**Calculated values of distance to the site's neighbours and change in volume per atom for point defects in crystals that contain magnesium**

We report the distance to the site's neighbours and change in volume per atom of 8 point defects in crystals that contain magnesium. Each value was calculated with PBE, as implemented in VASP.

```
crystal     crystal structure                                                             defect  mean distance to neighbours (Å)  change in volume (%)
Mg2TiGeO6                  R3                                         Cu-doped, cell of 40 atoms                            2.139                  0.07
MgZnSeS                  P3m1                                                           8.33% Fe                            2.426                 -0.09
Mg2PBr                    R3m                                         Ge-doped, cell of 28 atoms                            2.612                  1.65
MgZn4Se2S3                R3m                                                           11.1% Cl                            2.673                  2.93
Mg2TeSe                 P-4m2                                         Br-doped, cell of 32 atoms                            2.817                 -0.36
MgCd                     Pmma                                         Al-doped, cell of 32 atoms                            3.094                 -0.61
MgIn                     Cmmm  Li-doped, −2% biaxial strain in the (110) plane, cell of 32 atoms                            3.172                 -0.44
MgIn3              Cu3Au type                                         Li-doped, cell of 32 atoms                            3.275                 -0.38
```

Crystals with a larger distance to the site's neighbours tend to have a smaller change in volume per atom. Compared with Cu-doped Mg2TiGeO6, MgZn4Se2S3 with 11.1% Cl has a larger distance to the site's neighbours (2.673 Å against 2.139 Å) but a larger change in volume per atom (2.93 % against 0.07 %), contrary to the trend. The comparison of Li-doped MgIn3 with Al-doped MgCd gives another counterexample. Of the two, Li-doped MgIn3 has the larger distance to the site's neighbours, 3.275 Å against 3.094 Å. Its change in volume per atom, however, is larger than that of Al-doped MgCd, -0.38 % against -0.61 %. The largest distance to the site's neighbours in the set belongs to Li-doped MgIn3, at 3.275 Å, while Cu-doped Mg2TiGeO6 has the smallest distance to the site's neighbours, at 2.139 Å.